The following table collects calculated values of the density of states near the Fermi level and work function for 20 films with (100) faces. Each value was obtained with r2SCAN+rVV10, as implemented in VASP. The structures were not relaxed at the level used here. They were relaxed beforehand with PBE.

| crystal | crystal structure | film | DOS within 0.2 eV of the Fermi level (states/eV per atom) | work function (eV) |
|---|---|---|---|---|
| Zr2Au(100) | I4/mmm | 8.3 Å | 0.97 | 3.490 |
| CoPtGe2(100) | Pmn2_1 | 3.6 Å | 0.85 | 4.900 |
| IrMo(100) | Pmma | 11.1 Å | 0.82 | 4.919 |
| TaPd3(100) | I4/mmm | 7.9 Å | 0.77 | 4.794 |
| Al4RuMo(100) | Cmmm | 6.8 Å | 0.71 | 4.465 |
| WSi2(100) | I4/mmm | 6.5 Å | 0.69 | 5.072 |
| WMoN2(100) | Imm2 | 4.3 Å | 0.66 | 4.330 |
| TaW2Mo2(100) | – | 13 Å, Ta at the surface | 0.65 | 3.900 |
| BaCuRuAs2(100) | I-4m2 | 4.1 Å | 0.65 | 4.306 |
| TiVW2N2(100) | Imm2 | 6.3 Å | 0.64 | 4.055 |
| ZrHf3N4(100) | Imm2 | 4.7 Å | 0.62 | 3.989 |
| Ni2PI(100) | Pmn2_1 | 3.5 Å | 0.59 | 5.107 |
| LiCoAs(100) | P4/nmm | 7.5 Å | 0.56 | 4.235 |
| CoNiSiGe(100) | P2_1 | 9.1 Å | 0.52 | 4.680 |
| LaCu2Ge2(100) | I4/mmm | 8.5 Å | 0.48 | 4.052 |
| Nb3B2(100) | P4/mbm | 12.4 Å | 0.46 | 3.943 |
| LaRhSi3(100) | I4mm | 8.6 Å | 0.43 | 4.059 |
| NbMoAs4(100) | C2/m | 12.6 Å | 0.42 | 4.903 |
| In2Au(100) | P4/nmm | 3.5 Å | 0.38 | 4.104 |
| MnCrB8(100) | C2/m | 10.8 Å | 0.16 | 5.398 |

The density of states near the Fermi level and the work function appear to vary independently of each other within this set. The work function ranges from 3.490 eV for Zr2Au(100) to 5.398 eV for MnCrB8(100).